## Calculated band gap and birefringence of crystals that contain silicon

Calculated with r2SCAN+D3(BJ) in the unnamed plane-wave code, the band gap and birefringence of 11 crystals that contain silicon are set out below.

```json
[
  {"crystal": "MgCu2SiS4 (I-42m)", "band gap (eV)": 2.215, "birefringence, extraordinary less ordinary index": 0.0851},
  {"crystal": "Si7SnC8 (P3m1)", "band gap (eV)": 1.194, "birefringence, extraordinary less ordinary index": 0.0815},
  {"crystal": "Mg2SiGeN4 (I-4)", "band gap (eV)": 4.087, "birefringence, extraordinary less ordinary index": 0.0727},
  {"crystal": "Zr2SiGeO8 (I-4m2)", "band gap (eV)": 5.276, "birefringence, extraordinary less ordinary index": 0.0673},
  {"crystal": "Th2SiGeO8 (I-4m2)", "band gap (eV)": 5.152, "birefringence, extraordinary less ordinary index": 0.0641},
  {"crystal": "SiO2 (I-42d)", "band gap (eV)": 6.673, "birefringence, extraordinary less ordinary index": 0.0047},
  {"crystal": "Cs2SiF6 (Fm-3m)", "band gap (eV)": 8.203, "birefringence, extraordinary less ordinary index": 0.0000},
  {"crystal": "SrSiO3 (cubic perovskite)", "band gap (eV)": 3.922, "birefringence, extraordinary less ordinary index": 0.0000},
  {"crystal": "SiO2 (P4_12_12)", "band gap (eV)": 6.446, "birefringence, extraordinary less ordinary index": -0.0057},
  {"crystal": "Ba2SiO4 (I4/mmm)", "band gap (eV)": 3.362, "birefringence, extraordinary less ordinary index": -0.0368},
  {"crystal": "Cd2SiGeN4 (I-4)", "band gap (eV)": 1.759, "birefringence, extraordinary less ordinary index": -0.0479}
]
```

No clear pattern links the birefringence to the band gap in these data. The largest band gap in the table belongs to Cs2SiF6, at 8.203 eV, and the smallest to Si7SnC8, at 1.194 eV.